## Young's modulus, minimum optical phonon frequency, elastic constant C11 and lattice parameter a of crystals of space group F-43m that contain molybdenum

Below are Young's modulus, minimum optical phonon frequency, elastic constant C11 and lattice parameter a for 9 crystals of space group F-43m that contain molybdenum. The values come from EAM calculations run in LAMMPS 22 Jul 2025.

```
crystal   Young's modulus (GPa)  min. optical phonon at Γ (cm⁻¹)  C11 (GPa)  a (Å)
CoNi2Mo                    99.5                            198.7     160.94  5.852
TiNiWMo                   198.6                            179.8     255.82  6.254
AlCu2Mo                    58.3                            173.1     106.23  6.107
TaNiWMo                   223.3                            160.6     298.89  6.256
AlCuWMo                   122.7                            158.7     175.70  6.313
AlNiWMo                   117.3                            157.8     174.98  6.276
TaAlWMo                   184.3                            148.6     273.61  6.470
TiTaAlMo                  112.5                            135.4     162.30  6.544
TiPt4Mo                   154.9                             31.9     269.76  7.282
```

Crystals with a larger lattice parameter a mostly have a lower minimum optical phonon frequency. Against the trend, TiNiWMo has a larger lattice parameter a than AlCu2Mo, 6.254 Å against 6.107 Å, and a minimum optical phonon frequency that is higher, 179.8 cm⁻¹ against 173.1 cm⁻¹.

CoNi2Mo has the highest minimum optical phonon frequency in the table, 198.7 cm⁻¹. TiPt4Mo has the lowest, 31.9 cm⁻¹. Of the crystals listed, 3 contain titanium. For them the minimum optical phonon frequency averages 115.7 cm⁻¹. The remaining crystals average 166.2 cm⁻¹.